The table below lists the density and volume per atom of 12 crystals of space group Pmmm, as calculated with HSE06 in the unnamed code. Unlike the other columns, the mean atomic mass comes from the formula of each crystal rather than from the calculations.

\begin{tabular}{lrrr}
\hline
crystal & mean atomic mass (u) & density (g/cm³) & volume per atom (Å³) \\
\hline
AlInSe2 & 75 & 5.19 & 23.974 \\
CuPd2Sn & 99 & 10.58 & 15.505 \\
Hf3NbN4 & 86 & 12.54 & 11.327 \\
Pb6Te3SeS2 & 147 & 7.87 & 31.111 \\
VPdPt & 117 & 13.86 & 14.080 \\
Al5Ru & 39 & 4.36 & 14.976 \\
TiAl2NiCu4 & 52 & 6.65 & 12.942 \\
Al5Cu & 33 & 3.54 & 15.534 \\
VNi4Mo & 64 & 9.21 & 11.464 \\
Pb2TeS & 144 & 7.79 & 30.605 \\
NiCuO2 & 39 & 6.20 & 10.325 \\
NiCuPdSb & 88 & 10.07 & 14.446 \\
\hline
\end{tabular}

The two properties tend to move together: where the mean atomic mass is higher, the density is usually higher too. One exception is Pb6Te3SeS2 compared with Hf3NbN4. Although the mean atomic mass of Pb6Te3SeS2 is higher, at 147 u against 86 u, its density of 7.87 g/cm³ is lower than the 12.54 g/cm³ of Hf3NbN4. The lower density of Pb6Te3SeS2 compared with Hf3NbN4 comes from the space its atoms occupy rather than from their mass. Its volume per atom is 31.111 Å³, compared with 11.327 Å³ for Hf3NbN4, and this outweighs the heavier atoms.